### Reading a table of band gaps for crystals of space group P4/mmm that contain oxygen

We calculated the band gaps of 10 crystals of space group P4/mmm that contain oxygen with LDA, running the calculations in VASP. The table gathers the results. The geometry of each crystal comes from an earlier relaxation with r2SCAN, a separate method. Note the difference in origin: the mean atomic mass follows from the formula, not from the calculations.

```
crystal    mean atomic mass (u)  band gap (eV)
NbPb2BiO6                  81.2           0.00
Ba2SnPbO6                  69.7           0.00
Ba2ZrSnO6                  58.1           2.28
Sr2HfNbO6                  54.3           0.00
HfAl2PbO6                  53.6           2.10
SrTi2PbO6                  48.7           1.79
Sr2NbSnO6                  48.3           0.00
Sr2ZrNbO6                  45.5           0.00
ZrAl2PbO6                  44.8           1.78
TiAl2PbO6                  40.5           0.47
```

In TiAl2PbO6 0.47 eV, ZrAl2PbO6 1.78 eV, HfAl2PbO6 2.10 eV, a single element is replaced by the next one down its group each time, and the band gap goes up with each replacement. Plotting mean atomic mass against band gap for these crystals would give no clear trend. Splitting the table helps here. Crystals that contain niobium, 4 in all, average 0.00 eV in band gap, and the rest average 1.40 eV.